For 18 point defects in crystals that contain scandium, the table gives the change in volume per atom and distance to the site's neighbours as obtained from PET-OMat-S calculations carried out with UPET.

\begin{tabular}{lrrrr}
\hline
crystal & crystal structure & defect & change in volume (\%) & mean distance to neighbours (Å) \\
\hline
ScAlN2 & R-3m & S-doped, cell of 28 atoms & 4.66 & 2.388 \\
Sc3TiN4 & Pm-3m & 16.7\% Cd & 3.99 & 2.338 \\
LaScAl2O6 & Imm2 & Sn-doped, cell of 40 atoms & 3.17 & 2.055 \\
ScGaIn2O6 & R3 & Cd-doped, cell of 40 atoms & 2.70 & 2.302 \\
Y6ScGaN8 & C2/m & 12.5\% O & 1.78 & 2.544 \\
Sc4InN5 & R-3m & 8.33\% Ca & 1.61 & 2.385 \\
Sc6AlInN8 & Pmmm & 12.5\% C & 1.56 & 2.268 \\
Y2Sc3N5 & Immm & 10\% C & 1.19 & 2.356 \\
Sc2AlIn2N5 & R3m & 25\% Sn & 0.91 & 2.306 \\
Sc4Ir7Si6 & Im-3m & Al-doped, cell of 34 atoms & 0.42 & 2.597 \\
YScGaN3 & P3m1 & O-doped, cell of 24 atoms & 0.40 & 2.318 \\
ScTi3Fe8 & R3m & Al-doped, cell of 36 atoms & 0.36 & 2.461 \\
ScTa2AlO8 & Imm2 & Nb-doped, cell of 36 atoms & 0.19 & 2.027 \\
ScCoSn & Fmmm & 25\% Ni & 0.00 & 2.728 \\
YSc2Ga2N5 & R-3m & Al-doped, cell of 30 atoms & -0.81 & 2.147 \\
Mg2ScGa3O8 & Cm & Al-doped, cell of 28 atoms & -1.32 & 1.866 \\
Sc5AlN6 & C2/m & Mn-doped, cell of 36 atoms & -1.60 & 2.137 \\
Sc2SnS4 & P4/mmm & 6.25\% N & -3.36 & 2.412 \\
\hline
\end{tabular}

Knowing the change in volume per atom of a crystal in this table tells us little about its distance to the site's neighbours. Of the crystals listed, ScCoSn with 25% Ni has the largest distance to the site's neighbours, 2.728 Å, and Al-doped Mg2ScGa3O8 the smallest, 1.866 Å.